**Computed values of bulk modulus and shear modulus for crystals of two elements**

Listed below are the calculated bulk modulus and shear modulus of 18 crystals of two elements. All values come from PBEsol calculations carried out in VASP 6.6.1.

| crystal | structure | bulk modulus (GPa) | shear modulus (GPa) |
|---|---|---|---|
| RuC2 | Pmmn | 193.90 | 96.90 |
| Au2Sn | I4/mmm | 110.38 | 23.92 |
| CsI | rock salt | 10.01 | 4.43 |
| TaV3 | Fm-3m | 197.14 | 39.69 |
| Ca2N | R-3m | 36.42 | 15.74 |
| Mn3N | P-6m2 | 341.11 | 214.41 |
| FeNi3 | Cu3Au type | 222.31 | 106.85 |
| TaZn3 | Cu3Au type | 148.42 | 81.83 |
| Ga2Au | CdI2 type | 81.31 | 26.68 |
| CuS | wurtzite | 94.20 | 18.20 |
| Li3Mg | Fm-3m | 19.31 | 6.79 |
| FeO | I4/mmm | 175.95 | 38.43 |
| Si9Ge | I-4 | 91.33 | 60.84 |
| CaPt2 | cubic Laves | 152.57 | 67.66 |
| LaGe3 | Cu3Au type | 77.75 | 45.66 |
| Ta2C | CdI2 type | 273.83 | 148.26 |
| HgTe | P3_121 | 31.62 | 14.95 |
| CoW | Pmma | 309.14 | 105.61 |

The bulk modulus ranges from 10.01 GPa for CsI to 341.11 GPa for Mn3N. The table shows a tendency for the bulk modulus to be higher in crystals whose shear modulus is higher. One exception concerns TaZn3 and TaV3. The shear modulus is higher for TaZn3 (81.83 GPa) than for TaV3 (39.69 GPa), while the bulk modulus of TaZn3, at 148.42 GPa, is lower than that of TaV3, at 197.14 GPa.